Maximum atomic spin moment and maximum gap near the Fermi level of point defects in crystals that contain aluminium

The following 10 point defects in crystals that contain aluminium are listed with their maximum atomic spin moment and maximum gap near the Fermi level, as calculated with r2SCAN in the program GPAW.

| crystal | crystal structure | defect | max. spin moment of an atom (μB) | max. gap near the Fermi level (eV) |
|---|---|---|---|---|
| YAl3O6 | R3 | 16.7% Ge | 0.27 | 2.3 |
| Al2S3 | Cc | Al vacancy (site 2 of 2), cell of 29 atoms | 0.25 | 2.6 |
| AlInO3 | P6_3/mmc | P-doped, cell of 30 atoms | 0.24 | 1.7 |
| AlF3 | R-3c | Cd-doped, cell of 32 atoms | 0.20 | 7.6 |
| Al2CdS4 | I-4 | Ge-doped, cell of 35 atoms | 0.16 | 2.0 |
| LuAl3O6 | R3 | Hg-doped, cell of 40 atoms | 0.13 | 4.2 |
| Al2In2AsP3 | R3m | Al vacancy (next to 3 As and 1 P), cell of 31 atoms | 0.12 | 0.8 |
| AlN | wurtzite | Mg-doped, cell of 36 atoms | 0.10 | 4.7 |
| Y3AlN4 | P-43m | Al vacancy, cell of 31 atoms | 0.08 | 1.8 |
| Al2Se3 | R3 | P-doped, cell of 40 atoms | 0.05 | 1.8 |

The maximum atomic spin moment ranges from 0.05 μB for P-doped Al2Se3 to 0.27 μB for YAl3O6 with 16.7% Ge. The maximum atomic spin moment does not follow the maximum gap near the Fermi level in any clear way for these crystals. A mean maximum atomic spin moment of 0.21 μB is found for the 3 crystals that contain oxygen, against 0.14 μB for all other entries.